### Formation energy, mean nearest-neighbour distance and lattice thermal conductivity at 300 K of crystals that contain nitrogen

For this table we took 18 crystals that contain nitrogen and ran r2SCAN calculations in the unnamed code to get their formation energy, mean nearest-neighbour distance and lattice thermal conductivity at 300 K.

| crystal | structure | formation energy (eV/atom) | mean nearest-neighbour distance (Å) | lattice thermal conductivity at 300 K (W/(m K)) |
|---|---|---|---|---|
| Ge5SnN8 | R-3m | 0.0257 | 1.9414 | 32.58 |
| InN | R3m | -0.0902 | 2.1633 | 81.93 |
| GaN | rock salt | -0.1793 | 2.1092 | 11.68 |
| AlIn4N5 | R3m | -0.3115 | 2.0738 | 47.28 |
| B2PN | Pmn2_1 | -0.3567 | 1.6808 | 48.24 |
| Ga2InN3 | Imm2 | -0.4306 | 1.9770 | 81.05 |
| Ga6AsN5 | P31m | -0.4613 | 1.9926 | 52.34 |
| Mg2SbN3 | Cmc2_1 | -0.5296 | 2.0061 | 39.74 |
| AlGaInN3 | P3m1 | -0.6868 | 1.9481 | 79.20 |
| ScGa5N6 | P3m1 | -0.8205 | 1.9614 | 91.00 |
| ScInN2 | Pmmn | -1.0313 | 2.2520 | 12.70 |
| YSc2In2N5 | R-3m | -1.2067 | 2.3090 | 9.16 |
| Al5GaN6 | P3m1 | -1.4666 | 1.8962 | 141.40 |
| Sc3AlInN5 | R3m | -1.5105 | 2.2064 | 9.14 |
| Y2Sc2InN5 | C2/m | -1.6034 | 2.2816 | 6.12 |
| ScAlN2 | Pmmn | -1.7245 | 2.0745 | 11.40 |
| YScN2 | Pmmn | -2.0271 | 2.3003 | 10.19 |
| Ti2N2O | I4/mmm | -2.1798 | 1.8842 | 25.41 |

Looking down the lattice thermal conductivity at 300 K column, Al5GaN6 came out on top with 141.40 W/(m K), while Y2Sc2InN5 was at the other end with 6.12 W/(m K). As a tendency rather than a strict rule, the crystals with the larger mean nearest-neighbour distances had the lower lattice thermal conductivities at 300 K.

An exception we marked was InN. Its mean nearest-neighbour distance of 2.1633 Å was larger than the 1.8842 Å of Ti2N2O, but its lattice thermal conductivity at 300 K of 81.93 W/(m K) came out higher than the 25.41 W/(m K) of Ti2N2O. Likewise, when we put ScGa5N6 next to B2PN, ScGa5N6 had the larger mean nearest-neighbour distance at 1.9614 Å compared with 1.6808 Å, but for lattice thermal conductivity at 300 K it was the other way round from what the trend suggested, with 91.00 W/(m K) for ScGa5N6 being higher than 48.24 W/(m K) for B2PN. We grouped together the 6 crystals that contain gallium. Their lattice thermal conductivity at 300 K averaged 76.11 W/(m K), while the other crystals averaged 27.82 W/(m K).